What follows is a table of change in volume per atom and gap between filled and empty levels for 18 cadmium-doped crystals that contain oxygen, computed with the unnamed code at the r2SCAN level.

```json
[
  {"crystal": "Ba2TaAlO6", "crystal structure": "Fm-3m", "defect": "Cd-doped, cell of 40 atoms", "change in volume (%)": 3.9, "gap between filled and empty levels (eV)": 0.000},
  {"crystal": "ScGaO3", "crystal structure": "Cm", "defect": "Cd-doped, cell of 30 atoms", "change in volume (%)": 2.2, "gap between filled and empty levels (eV)": 0.000},
  {"crystal": "InCuO2", "crystal structure": "C2/m", "defect": "Cd-doped, +0.75% biaxial strain in the (11-20) plane, cell of 36 atoms", "change in volume (%)": 1.0, "gap between filled and empty levels (eV)": 0.000},
  {"crystal": "Ti4Bi2O11", "crystal structure": "C2/m", "defect": "Cd-doped, cell of 51 atoms", "change in volume (%)": 0.1, "gap between filled and empty levels (eV)": 0.000},
  {"crystal": "Sc3GaO6", "crystal structure": "R-3", "defect": "Cd-doped, cell of 40 atoms", "change in volume (%)": 1.8, "gap between filled and empty levels (eV)": 0.000},
  {"crystal": "Y2O3", "crystal structure": "P-3m1", "defect": "Cd-doped, cell of 45 atoms", "change in volume (%)": 0.5, "gap between filled and empty levels (eV)": 0.000},
  {"crystal": "ZrO2", "crystal structure": "P2_1/c", "defect": "Cd-doped, cell of 24 atoms", "change in volume (%)": 1.5, "gap between filled and empty levels (eV)": 0.051},
  {"crystal": "YAlO3", "crystal structure": "Pnma", "defect": "Cd-doped, cell of 40 atoms", "change in volume (%)": 4.3, "gap between filled and empty levels (eV)": 0.088},
  {"crystal": "Ta2O5", "crystal structure": "C2/c", "defect": "Cd-doped, cell of 28 atoms", "change in volume (%)": 2.2, "gap between filled and empty levels (eV)": 0.143},
  {"crystal": "SnO2", "crystal structure": "Pbcn", "defect": "Cd-doped, cell of 24 atoms", "change in volume (%)": 1.6, "gap between filled and empty levels (eV)": 0.158},
  {"crystal": "YGaO3", "crystal structure": "P6_3cm", "defect": "Cd-doped, cell of 30 atoms", "change in volume (%)": 2.6, "gap between filled and empty levels (eV)": 0.360},
  {"crystal": "SrAl4O7", "crystal structure": "C2/c", "defect": "Cd-doped, cell of 48 atoms", "change in volume (%)": 2.4, "gap between filled and empty levels (eV)": 0.697},
  {"crystal": "ZnAg2SiO4", "crystal structure": "Pc", "defect": "Cd-doped, cell of 32 atoms", "change in volume (%)": 2.1, "gap between filled and empty levels (eV)": 0.867},
  {"crystal": "ZnO", "crystal structure": "rock salt", "defect": "Cd-doped, cell of 32 atoms", "change in volume (%)": 2.3, "gap between filled and empty levels (eV)": 1.194},
  {"crystal": "Y2ZnNiO6", "crystal structure": "R-3", "defect": "Cd-doped, cell of 40 atoms", "change in volume (%)": 3.7, "gap between filled and empty levels (eV)": 1.375},
  {"crystal": "InGaZnO4", "crystal structure": "R3m", "defect": "Cd-doped, cell of 49 atoms", "change in volume (%)": 1.3, "gap between filled and empty levels (eV)": 1.673},
  {"crystal": "ZnGa2O4", "crystal structure": "spinel", "defect": "Cd-doped, cell of 56 atoms", "change in volume (%)": 1.3, "gap between filled and empty levels (eV)": 3.091},
  {"crystal": "CaGa2O4", "crystal structure": "spinel", "defect": "Cd-doped, cell of 28 atoms", "change in volume (%)": -0.6, "gap between filled and empty levels (eV)": 3.121}
]
```

The changes in volume per atom do not follow the gaps between filled and empty levels in any clear way across this set. The mean change in volume per atom is 3.5 % among the 3 crystals that contain aluminium and 1.6 % among the rest. The change in volume per atom is largest for Cd-doped YAlO3, with 4.3 %, and smallest for Cd-doped CaGa2O4, with -0.6 %.